Computed volumes per atom for a set of crystals that contain indium

This section turns to 16 crystals that contain indium, whose volumes per atom were computed with PBEsol as implemented in VASP and are listed in the table that follows. It should be kept in mind that the mean atomic mass is determined by the formula and is not an outcome of the calculations.

| crystal | mean atomic mass (u) | volume per atom (Å³) |
|---|---|---|
| In2BiAs (P-4m2) | 128 | 32.83 |
| In5Sb3P2 (Imm2) | 100 | 30.62 |
| AlIn4Sb2As3 (C2) | 95 | 29.50 |
| Ga3In3Sb2As4 (P3m1) | 91 | 27.48 |
| In4As3P (P-4m2) | 89 | 27.53 |
| In3As2P (P6_3mc) | 88 | 27.29 |
| Zn2In2Se3S (P4/mmm) | 79 | 20.71 |
| In6AsP5 (P-4m2) | 77 | 25.85 |
| GaInAsN (I2_12_12_1) | 68 | 18.38 |
| AlIn3AsP3 (Cm) | 67 | 24.65 |
| Al3InAs4 (Cm) | 62 | 24.12 |
| Al5InAs6 (P31m) | 58 | 23.68 |
| AlIn3N4 (R3m) | 53 | 14.21 |
| Sc6In2CN (Fm-3m) | 53 | 17.76 |
| Y2GaInO6 (P-3m1) | 46 | 13.97 |
| ScInB2O6 (R-3) | 28 | 10.24 |

Looking across the table, the volume per atom is mostly larger where the mean atomic mass is higher, even if this does not hold for every pair of crystals. The comparison between Zn2In2Se3S and AlIn3AsP3 does not fit this picture. The mean atomic mass of Zn2In2Se3S is 79 u, higher than the 67 u of AlIn3AsP3, but the volume per atom of Zn2In2Se3S is smaller, at 20.71 Å³ compared with 24.65 Å³. Another case runs against the trend. Although the mean atomic mass of GaInAsN is higher than that of Al3InAs4 (68 u versus 62 u), the volume per atom of GaInAsN is smaller, at 18.38 Å³ compared with 24.12 Å³. Of all the crystals listed, In2BiAs shows the largest volume per atom (32.83 Å³), while the smallest volume per atom belongs to ScInB2O6 (10.24 Å³).